### Calculated density of states near the Fermi level and work function of films with (11-20) faces

We look at the density of states near the Fermi level and work function of 8 films with (11-20) faces. The numbers are calculated, not measured. The method is PW91, and the program is VASP. These calculations use structures that were relaxed with PBEsol.

| crystal | crystal structure | film | DOS within 0.2 eV of the Fermi level (states/eV per atom) | work function (eV) |
|---|---|---|---|---|
| TaB2(11-20) | – | 9 Å, Ta at the surface | 0.281 | 4.765 |
| Li4InAg2Bi(11-20) | R3m | 11.6 Å | 0.290 | 3.794 |
| CaSi2(11-20) | R-3m | 7.7 Å | 0.307 | 3.545 |
| NbN(11-20) | WC type | 13.2 Å | 0.390 | 4.117 |
| Nb2CN(11-20) | P3m1 | 6.5 Å | 0.535 | 3.790 |
| TiW2(11-20) | CdI2 type | 11.1 Å | 1.052 | 4.644 |
| CoCu(11-20) | WC type | 8.6 Å | 1.084 | 4.518 |
| RhRu(11-20) | R-3m | 6.7 Å | 1.508 | 4.419 |

The highest density of states near the Fermi level in the table is that of RhRu(11-20). The lowest is that of TaB2(11-20). For these crystals, the density of states near the Fermi level and the work function appear unrelated.